Crystals of space group Imm2: minimum direct gap, effective electron mass and effective hole mass

For 6 crystals of space group Imm2 I ran rSCAN calculations in VASP 6.6.1. The table gives the resulting minimum direct gap, effective electron mass and effective hole mass. I relaxed all crystal structures with PBE before these calculations.

| crystal | minimum direct gap (eV) | electron mass (mₑ) | hole mass (mₑ) |
|---|---|---|---|
| NaS2N | 0.98 | 1.6 | 2.532 |
| Mg3ZnO4 | 3.27 | 0.3 | 1.999 |
| Si2SnC3 | 1.49 | 0.3 | 0.574 |
| Al3Ga2Sb4As | 0.81 | 0.2 | 0.131 |
| Al3In2Sb4As | 0.71 | 0.1 | 0.125 |
| AlGa2Sb2P | 0.45 | 0.1 | 0.112 |

A larger minimum direct gap tends to go with a larger effective hole mass, though not in every case. One exception: Mg3ZnO4 has a larger minimum direct gap than NaS2N, 3.27 eV against 0.98 eV, but its effective hole mass is smaller, 1.999 mₑ against 2.532 mₑ. Mg3ZnO4 has the largest minimum direct gap in the table, 3.27 eV. AlGa2Sb2P has the smallest, 0.45 eV.